Distance to the site's neighbours, change in volume per atom and substitution energy for a set of antimony-doped crystals

The table below lists the distance to the site's neighbours, change in volume per atom and substitution energy of 15 antimony-doped crystals, all calculated with PBEsol in VASP.

| crystal | crystal structure | defect | mean distance to neighbours (Å) | change in volume (%) | substitution energy (eV) |
|---|---|---|---|---|---|
| BaMg2Bi2 | P-3m1 | Sb-doped, cell of 30 atoms | 2.9076 | -0.43 | -0.324 |
| PtTe | R-3m | Sb-doped, +1% biaxial strain in the (0001) plane, cell of 28 atoms | 2.6097 | -0.38 | 0.159 |
| Mg2Hg2SeS3 | Fmm2 | Sb-doped, cell of 32 atoms | 2.7367 | 2.17 | 2.546 |
| Si7Ge | R-3m | Sb-doped, +0.8% biaxial strain in the (0001) plane, cell of 32 atoms | 2.7079 | 1.70 | 0.129 |
| MgZnSeS | P3m1 | Sb-doped, cell of 36 atoms | 2.6301 | 1.34 | 2.752 |
| MgZn2O3 | P-3m1 | Sb-doped, +3% biaxial strain in the (0001) plane, cell of 24 atoms | 2.2682 | 3.94 | 6.292 |
| ZnCd5Te5Se | P3m1 | Sb-doped, cell of 36 atoms | 2.7356 | -0.32 | 1.492 |
| Si2SnN4 | Pm | Sb-doped, cell of 28 atoms | 2.0382 | 1.51 | 5.964 |
| Si3Ge3N8 | Cc | Sb-doped, cell of 28 atoms | 2.0495 | 3.22 | 3.593 |
| ZrNi4Sn | F-43m | Sb-doped, cell of 24 atoms | 2.8784 | 0.16 | 0.294 |
| Sn3Te2Se | P-3m1 | Sb-doped, −0.75% biaxial strain in the (0001) plane, cell of 24 atoms | 3.0223 | 0.50 | 0.989 |
| PtTeS | P3m1 | Sb-doped, cell of 27 atoms | 2.6591 | -0.28 | -0.228 |
| Mg2HgSeS2 | P3m1 | Sb-doped, cell of 24 atoms | 2.7073 | 0.95 | 1.561 |
| Be3CdSeS3 | P3m1 | Sb-doped, cell of 32 atoms | 2.3584 | 1.66 | 3.121 |
| NbCrN | P4/nmm | Sb-doped, cell of 24 atoms | 2.3527 | 2.27 | 5.432 |

If you plot the change in volume per atom against the substitution energy, most points follow a rising trend, so a higher substitution energy usually means a larger change in volume per atom. Not every pair follows the trend. Compare Sb-doped ZnCd5Te5Se and Sb-doped Si7Ge: the substitution energy is 1.492 eV for Sb-doped ZnCd5Te5Se and 0.129 eV for Sb-doped Si7Ge, while the change in volume per atom is -0.32 % and 1.70 %, so here the change in volume per atom is smaller for the crystal whose substitution energy is higher.

Another counterexample is found in Sb-doped Si2SnN4 and Sb-doped Mg2Hg2SeS3, since Sb-doped Si2SnN4 has the higher substitution energy of the two (5.964 eV, compared with 2.546 eV for Sb-doped Mg2Hg2SeS3) and yet its change in volume per atom, 1.51 %, is smaller than the 2.17 % of Sb-doped Mg2Hg2SeS3. If we split the table into the 3 crystals that contain nitrogen and the remaining ones, the mean substitution energy is 4.996 eV for the first group and 1.565 eV for the second. The substitution energy is highest for Sb-doped MgZn2O3, at 6.292 eV, and lowest for Sb-doped BaMg2Bi2, at -0.324 eV.

The defect energies are for neutral defects, with atoms exchanged with the pure elements.